Given: the Young's modulus, Debye temperature and density of 9 crystals that contain magnesium, as calculated with PBEsol in VASP 6.6.1.

```
crystal,structure,Young's modulus (GPa),elastic Debye temperature (K),density (g/cm³)
CaMgO2,P4/mmm,226.83,759.12,3.40
Sr3MgO4,Pm-3m,161.68,493.76,4.70
Mg6SiGe2,Immm,106.95,480.13,2.76
Li5Mg3,Cmmm,27.59,377.48,1.12
Mg6Sb3As,R-3m,61.07,286.25,3.56
MgZn2CdSe2S2,P2,59.28,262.86,4.43
Mg3Sb2,C2/m,50.33,244.43,4.07
Mg2HgSeS2,P3m1,43.99,218.50,4.40
Mg3CdTe4,Pm,31.79,171.35,4.30
```

As a tendency, the Young's modulus is higher where the Debye temperature is higher. Li5Mg3 breaks this tendency: its Debye temperature is higher than that of Mg3Sb2 (377.48 K against 244.43 K), yet its Young's modulus is lower (27.59 GPa against 50.33 GPa). Of these, CaMgO2 has the highest Young's modulus (226.83 GPa) and Li5Mg3 the lowest Young's modulus (27.59 GPa).